# Exercise: change in volume per atom and distance to the site's neighbours of point defects in crystals that contain nitrogen

Below are 15 point defects in crystals that contain nitrogen. Their change in volume per atom and distance to the site's neighbours were computed at the PET-MAD-S 1.6 level with UPET 0.3.1.

| crystal | crystal structure | defect | change in volume (%) | mean distance to neighbours (Å) |
|---|---|---|---|---|
| MoN | P6_3mc | 4.17% O | 0.1 | 2.222 |
| TaNb2CN2 | P3m1 | F-doped, cell of 24 atoms | 0.3 | 2.325 |
| Al3Ga2InN6 | Pm | Se-doped, cell of 24 atoms | 6.1 | 2.337 |
| B2AsN | Pm | 16.7% Si | 33.0 | 2.491 |
| VN | WC type | 25% C | 1.5 | 2.070 |
| Sc4InN5 | R-3m | 20% Si | 13.6 | 2.830 |
| W2MoN3 | R32 | 12.5% Ta | 0.7 | 2.199 |
| WN | P6_3/mmc | 25% Bi | 22.6 | 2.807 |
| Al2In2PN3 | Pmm2 | 8.33% Ge | 5.3 | 2.372 |
| ZrHfTiN3 | P3m1 | C-doped, cell of 24 atoms | 0.9 | 2.182 |
| AlGaPN | Pmm2 | 25% Si | 10.1 | 2.341 |
| GaIn6BN8 | P-42m | 8.33% Sn | −0.2 | 2.070 |
| TiWN | Cm | 11.1% Zr | 1.6 | 2.166 |
| Al2InN3 | Cmc2_1 | 8.33% O | −0.3 | 1.996 |
| Zr2CN | P4/mmm | 16.7% Hf | −0.9 | 2.324 |

There is a general trend between the distance to the site's neighbours and the change in volume per atom. It is not strict, but a larger distance to the site's neighbours mostly means a larger change in volume per atom. Zr2CN with 16.7% Hf and VN with 25% C run against this tendency. Although Zr2CN with 16.7% Hf has the larger distance to the site's neighbours (2.324 Å, compared with 2.070 Å for VN with 25% C), its change in volume per atom of −0.9 % is smaller than the 1.5 % of VN with 25% C.